Crystals of space group P-4m2: transverse speed of sound, band gap and Young's modulus

Below, 13 crystals of space group P-4m2 with their transverse speed of sound, band gap and Young's modulus, each value calculated at the HSE06 level in the unnamed plane-wave code.

```
crystal     transverse speed of sound (km/s)  band gap (eV)  Young's modulus (GPa)
MgCdTe2                                  1.7            2.3                   37.5
MgCdSe2                                  2.0            2.4                   45.5
Cd2SeO                                   1.7            0.8                   47.7
MgCdS2                                   2.4            3.1                   53.4
Al3CuP2Te2                               2.9            1.3                   90.0
Zn2SeO                                   2.5            1.5                   90.9
Al3CuP2Se2                               3.3            1.9                   98.7
Al3CuP2S2                                3.8            2.3                  108.5
ZnGeP2                                   3.6            0.9                  132.8
ZnSiP2                                   4.1            1.5                  142.6
ScAlN2                                   4.4            3.4                  176.7
Ti2NiPtGe2                               3.1            0.6                  209.9
ZrTiNi2Ge2                               3.6            0.8                  230.4
```

There is a positive tendency between Young's modulus and transverse speed of sound. Where the Young's modulus is higher, the transverse speed of sound is mostly higher too. The tendency breaks for Ti2NiPtGe2 and Al3CuP2S2. Although the Young's modulus of Ti2NiPtGe2 (209.9 GPa) is higher than that of Al3CuP2S2 (108.5 GPa), the transverse speed of sound of Ti2NiPtGe2 (3.1 km/s) is lower than that of Al3CuP2S2 (3.8 km/s).